### The mean nearest-neighbour distance and density of crystals that contain carbon

For 9 crystals that contain carbon, the table gives the mean nearest-neighbour distance and density. These are calculated values, obtained with PET-OMat-S in UPET. Only the mean atomic mass is not a calculated result. It is obtained from the chemical formula.

```
crystal     structure  mean nearest-neighbour distance (Å)  density (g/cm³)  mean atomic mass (u)
ZrSiC2             Pm                                2.003              4.9                    36
Si3Ge2SnC2       Amm2                                2.093              4.6                    47
TaVBe2C2        P-6m2                                1.978              8.7                    46
Mo2C        CdI2 type                                2.113              9.0                    68
Si2C           I4/mmm                                1.748              2.3                    23
Al2CO           P-6m2                                2.004              3.2                    20
NbSbC2         P6_3mc                                2.118              5.0                    60
Ta3NbC4        P4/mmm                                2.225             12.6                    85
Nb4C3N          P-6m2                                2.272              7.5                    53
```

Crystals with a higher mean atomic mass mostly have a larger mean nearest-neighbour distance as well, though the trend is not strict. One exception is TaVBe2C2, with a mean atomic mass of 46 u and a mean nearest-neighbour distance of 1.978 Å, compared with Al2CO, with a mean atomic mass of 20 u and a mean nearest-neighbour distance of 2.004 Å. Its mean atomic mass is higher, but its mean nearest-neighbour distance is smaller. The mean nearest-neighbour distance spans from 1.748 Å for Si2C to 2.272 Å for Nb4C3N.